## Table of outward shift of the neighbours, gap between filled and empty levels and maximum shift of a host atom for point defects in crystals that contain sulfur

This table covers 10 point defects in crystals that contain sulfur. For each crystal it gives outward shift of the neighbours, gap between filled and empty levels and maximum shift of a host atom, as calculated with r2SCAN+D3(BJ) in VASP.

```
crystal      crystal structure                                               defect  mean outward shift of neighbours (Å)  gap between filled and empty levels (eV)  max. shift of a host atom (Å)
Hf3TiS8                   P2/m            S vacancy (site 1 of 3), cell of 23 atoms                                   0.3                                     0.056                           0.36
PtSnSe2S2                 P3m1                  Se-on-Pt antisite, cell of 24 atoms                                   0.1                                     0.273                           0.18
ZnIn2S4                    R3m                  In-on-Zn antisite, cell of 28 atoms                                   0.1                                     0.000                           0.14
Mo2Se3S                   P3m1  Mo vacancy (next to 3 S and 3 Se), cell of 23 atoms                                   0.0                                     0.000                           0.13
Bi2Sb2Te3S3                R3m     Te-on-S antisite (site 3 of 3), cell of 30 atoms                                   0.1                                     0.480                           0.13
Hf2SnS6                  P-3m1     Sn-on-S antisite (site 3 of 3), cell of 36 atoms                                   0.1                                     0.000                           0.10
W2SeS3                    P3m1                         Se vacancy, cell of 23 atoms                                  −0.1                                     0.577                           0.08
Sb6Te6Se2S                  Cm                   S-on-Se antisite, cell of 30 atoms                                   0.0                                     0.736                           0.06
W2TeSeS2                  P3m1                  Se-on-Te antisite, cell of 24 atoms                                   0.0                                     0.716                           0.03
Hf3Se5S                   P3m1     S-on-Se antisite (site 3 of 5), cell of 36 atoms                                   0.0                                     0.795                           0.03
```

Averaged over the 3 crystals that contain tellurium, the gap between filled and empty levels is 0.644 eV. Averaged over the others, it is 0.243 eV. The maximum shift of a host atom and the gap between filled and empty levels tend to move in opposite directions in this table. Compare the Se-on-Pt antisite in PtSnSe2S2 with the Sn-on-S antisite in Hf2SnS6. The maximum shift of a host atom of the Se-on-Pt antisite in PtSnSe2S2 is larger: 0.18 Å against 0.10 Å. The gap between filled and empty levels of the Se-on-Pt antisite in PtSnSe2S2 is larger: 0.273 eV against 0.000 eV.